A table of calculated band gaps for crystals of space group R3m that contain chlorine

We calculated the band gaps of 7 crystals of space group R3m that contain chlorine with r2SCAN, using GPAW 26.7.0, and collected the results in the table below. The crystal structures had been relaxed with PBEsol before these calculations. The mean atomic mass was not a result of the calculations but followed from the chemical formula.

| crystal | mean atomic mass (u) | band gap (eV) |
|---|---|---|
| Cd2BiCl | 117 | 0.00 |
| Cd2SbCl | 96 | 0.00 |
| Cs2GeI3Cl3 | 92 | 0.48 |
| Cd2AsCl | 84 | 0.00 |
| Cu3TeS3Cl | 56 | 0.89 |
| Mg2SbCl | 51 | 0.92 |
| KClO3 | 25 | 5.48 |

Grouping the crystals showed a mean band gap of 0.00 eV for the 3 that contain cadmium, against 1.94 eV for all others. Crystals with a higher mean atomic mass mostly showed a smaller band gap. Against this tendency, the mean atomic mass of Cs2GeI3Cl3 (92 u) exceeded that of Cd2AsCl (84 u), while the band gap of Cs2GeI3Cl3, at 0.48 eV, was larger than that of Cd2AsCl, at 0.00 eV.